**Computed minimum direct gaps for crystals that contain rubidium**

The table below lists the minimum direct gaps of 13 crystals that contain rubidium, calculated with HSE06@PBE in GPAW 26.7.0. The structures used here come from an earlier relaxation with LDA, a different method. The formula alone determines the mean atomic mass, so that column is not a result of the calculations.

| crystal | structure | mean atomic mass (u) | minimum direct gap (eV) |
|---|---|---|---|
| RbNa5S6 | Amm2 | 32.73 | 2.8 |
| RbLiO | P6_3/mmc | 36.14 | 4.4 |
| Rb3TaO8 | I-42m | 47.11 | 6.1 |
| Rb2SnCl6 | Fm-3m | 55.82 | 3.7 |
| Rb2TeCl6 | Fm-3m | 56.80 | 3.5 |
| RbKSn2O3 | R-3m | 58.57 | 1.5 |
| RbLaO2 | R-3m | 64.09 | 4.9 |
| Rb2Zn3TeN2 | P6/mmm | 65.34 | 1.5 |
| Rb4BrCl3 | Pmmm | 66.02 | 6.0 |
| Rb5SeCl3 | P-62m | 68.07 | 1.6 |
| Rb3ICl2 | P-6m2 | 75.70 | 4.5 |
| RbBr | CsCl type | 82.69 | 5.8 |
| Rb2Te | P6_3/mmc | 99.51 | 2.5 |

Mean minimum direct gap: 2.5 eV for the 3 crystals that contain tellurium, 4.1 eV for all others. In this table, minimum direct gap and mean atomic mass show no clear relation.